Mean nearest-neighbour distance and density for a set of crystals that contain silicon

The table below lists the mean nearest-neighbour distance and density of 9 crystals that contain silicon, as calculated with PBEsol in CP2K. No calculation enters the mean atomic mass, which is determined by the formula of each crystal.

| crystal | mean nearest-neighbour distance (Å) | density (g/cm³) | mean atomic mass (u) |
|---|---|---|---|
| Si3Sn (R3m) | 2.426 | 3.521 | 51 |
| Ru2Si (P6_3/mmc) | 2.476 | 9.722 | 77 |
| Os3Si (Fm-3m) | 2.615 | 18.061 | 150 |
| Si2GeC (Cm) | 2.046 | 3.836 | 35 |
| Cr3Si (Pm-3n) | 2.301 | 6.848 | 46 |
| Pt2Ir2SiGe3 (Pm) | 2.456 | 13.454 | 128 |
| Ni2PtRuSi4 (Pm) | 2.341 | 8.302 | 66 |
| NiRuSi2 (P2_1) | 2.374 | 7.430 | 54 |
| NbSiGeO6 (P2) | 1.703 | 3.111 | 32 |

Taken as a whole, the data suggest that a higher mean atomic mass is usually accompanied by a larger mean nearest-neighbour distance. The tendency does not hold for Ni2PtRuSi4 and Si3Sn. With a mean atomic mass of 66 u, Ni2PtRuSi4 exceeds Si3Sn (51 u) in this respect, but its mean nearest-neighbour distance of 2.341 Å is smaller than that of Si3Sn, which is 2.426 Å. With 2.615 Å, Os3Si shows the largest mean nearest-neighbour distance of the set, while NbSiGeO6, with 1.703 Å, shows the smallest.